A table of crystals that contain silicon with their density of states near the Fermi level, mean nearest-neighbour distance and Fermi velocity

For 7 crystals that contain silicon, the table gives the density of states near the Fermi level, mean nearest-neighbour distance and Fermi velocity. These are calculated values, obtained with r2SCAN+rVV10 in VASP. Unlike the other columns, the mean atomic mass needs no calculation of this kind, since the formula alone fixes it.

\begin{tabular}{lrrrrr}
\hline
crystal & structure & DOS within 0.2 eV of the Fermi level (states/eV per atom) & mean nearest-neighbour distance (Å) & mean atomic mass (u) & mean Fermi velocity (×10⁵ m/s) \\
\hline
NiPtSi2 & P4mm & 0.24 & 2.34 & 77.49 & 5.90 \\
Y2Si & R-3m & 0.84 & 2.84 & 68.63 & 2.83 \\
ZrSiGe2 & P-4m2 & 0.36 & 2.48 & 66.14 & 3.34 \\
Mn3Si & Cu3Au type & 0.84 & 2.56 & 48.22 & 1.93 \\
NiSi & Pmmn & 0.25 & 2.33 & 43.39 & 6.18 \\
HfSiC2 & Pmm2 & 0.34 & 1.83 & 57.65 & 6.13 \\
TiNbSi2 & Heusler & 0.95 & 2.70 & 49.24 & 3.68 \\
\hline
\end{tabular}

Crystals with a higher density of states near the Fermi level mostly have a larger mean nearest-neighbour distance as well. One exception: HfSiC2 has a higher density of states near the Fermi level than NiPtSi2 (0.34 states/eV per atom against 0.24 states/eV per atom), while its mean nearest-neighbour distance is smaller (1.83 Å against 2.34 Å). The mean nearest-neighbour distance ranges from 1.83 Å for HfSiC2 up to 2.84 Å for Y2Si.